**A survey of crystals of space group R3m that contain nitrogen by calculated elastic constant C12, Young's modulus and c-axis phonon-limited hole mobility at 300 K**

The table below collects the calculated elastic constant C12, Young's modulus and c-axis phonon-limited hole mobility at 300 K of 9 crystals of space group R3m that contain nitrogen, obtained with PBEsol in Quantum ESPRESSO 7.5. The mobility also draws on other calculations: HSE06 bands from VASP, and GGA electron–phonon couplings from Quantum ESPRESSO.

```
crystal	C12 (GPa)	Young's modulus (GPa)	c-axis phonon-limited hole mobility at 300 K (cm²/(V s))
GaInN2	101.4	182.7	34
YScIn2N4	110.7	269.1	60
ZnSiN2	123.5	239.3	12
Sc2AlInN4	127.7	334.9	198
Sc2AlGaN4	129.2	354.0	341
ScAl2GaN4	129.8	394.7	250
YScAl2N4	132.3	340.8	487
ScAlIn2N4	132.8	298.1	62
ScAl2InN4	136.6	350.7	191
```

A higher c-axis phonon-limited hole mobility at 300 K is, for the most part, accompanied by a higher Young's modulus. One exception is YScAl2N4: its c-axis phonon-limited hole mobility at 300 K is higher than that of ScAl2GaN4 (487 cm²/(V s) against 250 cm²/(V s)), yet its Young's modulus, 340.8 GPa, is lower than that of ScAl2GaN4, 394.7 GPa.